**Distance to the site's neighbours and change in volume per atom of point defects in crystals that contain silicon from calculation**

We calculated the distance to the site's neighbours and change in volume per atom of 11 point defects in crystals that contain silicon using r2SCAN as implemented in the unnamed plane-wave code, and the results are collected in the following table.

<table>
<tr><th>crystal</th><th>crystal structure</th><th>defect</th><th>mean distance to neighbours (Å)</th><th>change in volume (%)</th></tr>
<tr><td>PtSi</td><td>Pnma</td><td>25% Zr</td><td>2.7949</td><td>7.65</td></tr>
<tr><td>SiC2</td><td>P3m1</td><td>6.25% Ga</td><td>1.8560</td><td>5.82</td></tr>
<tr><td>Pt8Si5Ge3</td><td>Cm</td><td>20% As</td><td>2.6984</td><td>2.19</td></tr>
<tr><td>Si4GeSn3</td><td>P-43m</td><td>Sb-doped, cell of 32 atoms</td><td>2.6538</td><td>1.92</td></tr>
<tr><td>SiGe5N8</td><td>Pm</td><td>Ga-doped, cell of 28 atoms</td><td>1.8927</td><td>0.87</td></tr>
<tr><td>Si9Sn5</td><td>R3m</td><td>Bi-doped, cell of 42 atoms</td><td>2.7591</td><td>0.73</td></tr>
<tr><td>Nb2Si3C5</td><td>P3m1</td><td>B-doped, cell of 40 atoms</td><td>2.0845</td><td>0.56</td></tr>
<tr><td>Si2GeSn</td><td>P-4m2</td><td>6.25% Al</td><td>2.5486</td><td>0.54</td></tr>
<tr><td>La2FeCoSi2</td><td>P-4m2</td><td>Ga-doped, cell of 24 atoms</td><td>2.4217</td><td>0.51</td></tr>
<tr><td>RuSi</td><td>P2_13</td><td>Re-doped, cell of 32 atoms</td><td>2.7027</td><td>0.34</td></tr>
<tr><td>Si2Ge2SnC</td><td>P3m1</td><td>P-doped, −2% biaxial strain in the (0001) plane, cell of 24 atoms</td><td>2.2927</td><td>-0.18</td></tr>
</table>

No systematic connection between the distance to the site's neighbours and the change in volume per atom is apparent in these data. A mean distance to the site's neighbours of 2.0777 Å is found for the 3 crystals that contain carbon, against 2.5590 Å for the remaining crystals. With distances to the site's neighbours of 1.8560 Å and 1.8927 Å, SiC2 with 6.25% Ga and Ga-doped SiGe5N8 are nearly alike in this respect, whereas their changes in volume per atom, 5.82 % and 0.87 %, are clearly not.